**Net spin moments per atom of crystals that contain oxygen**

Tabulated are calculated net spin moments per atom (BLYP, VASP) for 14 crystals that contain oxygen. Before these calculations, each structure was relaxed with r2SCAN. Mean atomic masses derive from the chemical formulas, not from the calculations.

```
crystal    structure  net moment per atom (μB)  mean atomic mass (u)
Ir3WO8          Immm                      0.00                  74.0
Ti3WO8          Immm                      0.08                  38.0
HfTi2WO8        Cmmm                      0.15                  48.8
V3IrO8          C2/m                      0.15                  39.4
HfTi2MoO8       Cmmm                      0.17                  41.5
TiTaO4        I4_1md                      0.17                  48.8
Hf2VWO8         Cmmm                      0.25                  60.0
TiTa2CrO8       Imm2                      0.32                  49.1
V3MoO8          C2/m                      0.39                  31.4
V3WO8           C2/m                      0.41                  38.7
LaAl2RuO6        R32                      0.50                  39.0
TaCrO4        I4_1md                      0.50                  49.5
BaHfFe2O6     P4/mmm                      0.51                  52.4
BaZrFe2O6     P4/mmm                      0.51                  43.6
```

Sorting by mean atomic mass reveals no consistent pattern in the net spin moment per atom. Crystals that contain tungsten (5 in total) average 0.18 μB in net spin moment per atom, the others 0.36 μB. Some of these crystals exist only on paper, and calculations of this kind do not show whether all can be made.